**Crystals of space group I-4m2 that contain oxygen compared by band gap on the k-point mesh and maximum atomic spin moment**

We calculated the band gap on the k-point mesh and maximum atomic spin moment of 9 crystals of space group I-4m2 that contain oxygen with r2SCAN. The calculations used VASP. The table gives the results. The crystal structures were relaxed with PBE+U beforehand. Zero stands for any gap under 0.1 eV.

| crystal | gap on the k-point mesh (eV) | max. spin moment of an atom (μB) |
|---|---|---|
| Fe5HgO8 | 0.0 | 4.1 |
| MnAl4FeO8 | 0.0 | 4.5 |
| TiFe4SnO8 | 0.0 | 3.6 |
| Cr4FePbO8 | 0.0 | 3.6 |
| Mn5CuO8 | 0.0 | 4.4 |
| MgV4FeO8 | 0.0 | 3.7 |
| LuV2SbO8 | 2.2 | 0.0 |
| CaZrV2O8 | 2.7 | 0.0 |
| LaV2BiO8 | 3.3 | 0.0 |

The 4 crystals that contain vanadium have a mean maximum atomic spin moment of 0.9 μB. The others have a mean of 4.0 μB. Crystals with a larger maximum atomic spin moment tend to have a smaller band gap on the k-point mesh.